Table of band gap and mean nearest-neighbour distance for films with (010) faces that contain oxygen

Table 1 lists the band gap and mean nearest-neighbour distance of 16 films with (010) faces that contain oxygen. I calculated all values with PBEsol in Quantum ESPRESSO 7.5.

| crystal | crystal structure | film | band gap (eV) | mean nearest-neighbour distance (Å) |
|---|---|---|---|---|
| HfWO4(010) | Pmmm | 10.3 Å | 0.00 | 1.972 |
| LiTaO3(010) | Cmcm | 3.8 Å | 0.00 | 1.884 |
| IrWO4(010) | Cmmm | 13.4 Å | 0.00 | 1.956 |
| Au2O3(010) | Fdd2 | 9.6 Å | 0.21 | 1.973 |
| Li2MnO2F(010) | Cc | 13.1 Å | 0.27 | 1.909 |
| MgZn3O4(010) | Cm | 6.5 Å | 1.82 | 1.903 |
| TaNbO5(010) | P2_1/m | 9.6 Å | 2.07 | 1.884 |
| Bi2O3(010) | P2_1/c | 12.1 Å | 2.10 | 2.143 |
| BaHfAg2O4(010) | C2/m | 6.8 Å | 2.17 | 2.063 |
| ZrO2(010) | P2_1/c | 5.2 Å | 2.25 | 1.973 |
| LaY3O6(010) | Cm | 7.3 Å | 2.72 | 2.193 |
| Ba2TaBiO6(010) | C2/m | 6.0 Å | 2.95 | 2.100 |
| LiYO2(010) | P2_1/c | 12.2 Å | 3.03 | 1.963 |
| CaAl2O4(010) | P2_1/m | 3.8 Å | 3.78 | 1.920 |
| SrSO3(010) | P2_1/m | 7.9 Å | 3.99 | 1.733 |
| Y2Si2O7(010) | P2_1/c | 16.2 Å | 4.24 | 1.738 |

I find a clear difference in band gap between Au2O3(010) and LiYO2(010), 0.21 eV against 3.03 eV, even though their mean nearest-neighbour distances are close at 1.973 Å and 1.963 Å. In this table I find no clear relation between the mean nearest-neighbour distance and the band gap. The 3 crystals that contain yttrium have a mean band gap of 3.33 eV, compared with 1.66 eV for the remaining ones.